The table lists the lattice parameter c, band gap and lattice parameter b of 14 crystals of space group C222 that contain oxygen, calculated with PBE in SIESTA 5.4.2.

\begin{tabular}{lrrr}
\hline
crystal & c (Å) & band gap (eV) & b (Å) \\
\hline
ZrHf2O6 & 6.7948 & 4.532 & 10.7022 \\
ZrHf2TiO8 & 5.6135 & 2.899 & 10.4791 \\
Hf2TiO6 & 6.6212 & 4.242 & 10.2362 \\
ZrHfTi2O8 & 5.5443 & 2.181 & 10.2286 \\
Ti2SnO6 & 6.4257 & 3.206 & 10.2060 \\
Hf2GeO6 & 6.5557 & 4.301 & 10.0716 \\
ZrTi2NbO8 & 5.5553 & 0.000 & 10.0334 \\
HfSi2O6 & 6.0128 & 4.987 & 9.8847 \\
TaNbV2O8 & 5.5117 & 0.000 & 9.8446 \\
Ge2SnO6 & 6.2624 & 2.017 & 9.7833 \\
ZrGe3O8 & 5.4656 & 1.863 & 9.7771 \\
TiNb2VO8 & 5.5528 & 0.000 & 9.7532 \\
Ti2GeO6 & 6.2239 & 3.661 & 9.7124 \\
Si2SnO6 & 5.8973 & 3.001 & 9.4959 \\
\hline
\end{tabular}

A larger band gap mostly goes with a larger lattice parameter c in this table. HfSi2O6 goes against this tendency. Its band gap is larger than that of Hf2TiO6 (4.987 eV against 4.242 eV), yet its lattice parameter c, 6.0128 Å, is smaller than the 6.6212 Å of Hf2TiO6. The 3 crystals that contain niobium have a mean band gap of 0.000 eV. For the others, the mean is 3.354 eV.